The table below lists the formation energy, maximum atomic spin moment and volume per atom of 8 crystals of three elements, as calculated with PBE in VASP. It should be noted that the mean atomic mass is taken from the formula rather than from the calculations.

```
crystal            mean atomic mass (u)  formation energy (eV/atom)  max. spin moment of an atom (μB)  volume per atom (Å³)
MnGa4Cd (I4/mcm)                   74.4                       0.061                              2.78                  18.5
CoCu4Au5 (Imma)                   129.8                       0.035                              1.73                  15.0
Ta6Mn4Au5 (Pnnm)                  152.7                       0.028                              3.17                  16.7
Cr6W6B (Fd-3m)                    109.7                       0.034                              0.00                  13.4
Fe8Co3Si5 (Pm-3m)                  47.7                      -0.270                              1.74                  10.7
CrPdO2 (C2/m)                      47.6                      -1.389                              2.63                  11.4
Ti6V13Ga7 (R-3m)                   55.3                      -0.087                              0.00                  14.9
LaMnCu5 (Pnma)                     73.1                      -0.058                              3.83                  15.8
```

In this set, the formation energy is highest for MnGa4Cd and lowest for CrPdO2, with values of 0.061 eV/atom and -1.389 eV/atom. Crystals with a higher mean atomic mass mostly have a higher formation energy as well.

Ta6Mn4Au5 and MnGa4Cd run against this tendency. Although Ta6Mn4Au5 has the higher mean atomic mass (152.7 u, compared with 74.4 u for MnGa4Cd), its formation energy of 0.028 eV/atom is lower than the 0.061 eV/atom of MnGa4Cd. The mean atomic mass is nearly the same for Fe8Co3Si5 and CrPdO2, at 47.7 u and 47.6 u. Their formation energy, however, is -0.270 eV/atom and -1.389 eV/atom.